For 11 crystals that contain gallium, the table gives the minimum direct gaps as calculated with LDA in FLEUR. Structural relaxation was carried out beforehand with HSE06. Mean atomic masses are taken from the formulas, not from the calculations.

| crystal | mean atomic mass (u) | minimum direct gap (eV) |
|---|---|---|
| LiGaS2 (I-42d) | 35.2 | 2.828 |
| GaAlP2 (P3m1) | 39.7 | 1.410 |
| GaCuO2 (R-3m) | 41.3 | 1.677 |
| Ga4C3 (R-3m) | 45.0 | 1.233 |
| GaCuS2 (R-3m) | 49.3 | 1.294 |
| GaCuS2 (I-42d) | 49.3 | 0.699 |
| GaAgO2 (R-3m) | 52.4 | 1.797 |
| AgGaS2 (P3m1) | 60.4 | 0.974 |
| GaAlSb2 (P3m1) | 85.1 | 0.149 |
| Mg2GaAgTe4 (I-42m) | 92.1 | 1.060 |
| Zn2GaCuTe4 (I-42m) | 96.8 | 0.479 |

Where the mean atomic mass is higher, the minimum direct gap is mostly smaller. One exception is GaAgO2, whose mean atomic mass (52.4 u) is higher than that of Ga4C3 (45.0 u) while its minimum direct gap (1.797 eV) is larger than that of Ga4C3 (1.233 eV). The minimum direct gap ranges from 0.149 eV for GaAlSb2 to 2.828 eV for LiGaS2.